Each row below is one of 15 sheets that contain platinum, with its mean nearest-neighbour distance and band gap as calculated by CP2K using PBE.

```json
[
  {"crystal": "TiPt2Te2Se4", "mean nearest-neighbour distance (Å)": 2.569, "band gap (eV)": 0.33},
  {"crystal": "TiPtSeS3", "mean nearest-neighbour distance (Å)": 2.391, "band gap (eV)": 0.84},
  {"crystal": "Pt2SnTeSe3S2", "mean nearest-neighbour distance (Å)": 2.510, "band gap (eV)": 1.10},
  {"crystal": "TaPtTeS3", "mean nearest-neighbour distance (Å)": 2.466, "band gap (eV)": 0.00},
  {"crystal": "PtO2", "mean nearest-neighbour distance (Å)": 2.057, "band gap (eV)": 1.60},
  {"crystal": "TiPt2Se4S2", "mean nearest-neighbour distance (Å)": 2.455, "band gap (eV)": 0.60},
  {"crystal": "PdPt2SeS5", "mean nearest-neighbour distance (Å)": 2.419, "band gap (eV)": 1.39},
  {"crystal": "Pt3GeSe4", "mean nearest-neighbour distance (Å)": 2.504, "band gap (eV)": 0.21},
  {"crystal": "Zr2PtSe6", "mean nearest-neighbour distance (Å)": 2.613, "band gap (eV)": 0.73},
  {"crystal": "Pt2SeS3", "mean nearest-neighbour distance (Å)": 2.422, "band gap (eV)": 1.57},
  {"crystal": "ZrPtSe4", "mean nearest-neighbour distance (Å)": 2.601, "band gap (eV)": 0.25},
  {"crystal": "Ta2Pt2TeSeS6", "mean nearest-neighbour distance (Å)": 2.447, "band gap (eV)": 0.00},
  {"crystal": "TaPtSeS3", "mean nearest-neighbour distance (Å)": 2.437, "band gap (eV)": 0.00},
  {"crystal": "PtWS4", "mean nearest-neighbour distance (Å)": 2.375, "band gap (eV)": 0.00},
  {"crystal": "PtWSe4", "mean nearest-neighbour distance (Å)": 2.553, "band gap (eV)": 0.00}
]
```

We see no clear connection between band gap and mean nearest-neighbour distance across these crystals. The mean band gap is 0.00 eV for the 3 crystals that contain tantalum and 0.72 eV for all the others.